# Crystals of space group Pm that contain oxygen, with calculated bulk modulus, shear modulus and longitudinal speed of sound

Each row holds one of 13 crystals of space group Pm that contain oxygen. The columns give the bulk modulus, shear modulus and longitudinal speed of sound, calculated with MACE-MPA-0 in MACE.

| crystal | bulk modulus (GPa) | shear modulus (GPa) | longitudinal speed of sound (km/s) |
|---|---|---|---|
| ZnCdSn2O4 | 53 | 15.2 | 3.5 |
| IrRu2MoO8 | 227 | 72.2 | 6.5 |
| Zr3Si4SnS2O14 | 110 | 47.9 | 6.4 |
| La2LuAlO6 | 97 | 36.4 | 5.1 |
| Ca4Se3SO12 | 65 | 28.2 | 5.4 |
| Al2GaInO6 | 184 | 87.5 | 7.5 |
| La2LuScO6 | 85 | 40.1 | 4.8 |
| NaLiHf4Bi2O12 | 138 | 76.2 | 5.3 |
| MgZn2CuO4 | 122 | 32.3 | 5.9 |
| Be2AlGa3O8 | 142 | 55.7 | 7.4 |
| ZrTiNb2O8 | 134 | 57.5 | 6.1 |
| YBiH2O4 | 91 | 39.2 | 4.8 |
| HfTiV2O8 | 77 | 22.6 | 5.5 |

The shear modulus and the bulk modulus tend to rise together. Where the shear modulus is higher, the bulk modulus is mostly higher too. Against the trend, the bulk modulus of La2LuScO6 is lower than that of MgZn2CuO4, at 85 GPa against 122 GPa. This holds although the shear modulus of La2LuScO6 is higher, at 40.1 GPa against 32.3 GPa. The shear modulus ranges from 15.2 GPa for ZnCdSn2O4 to 87.5 GPa for Al2GaInO6.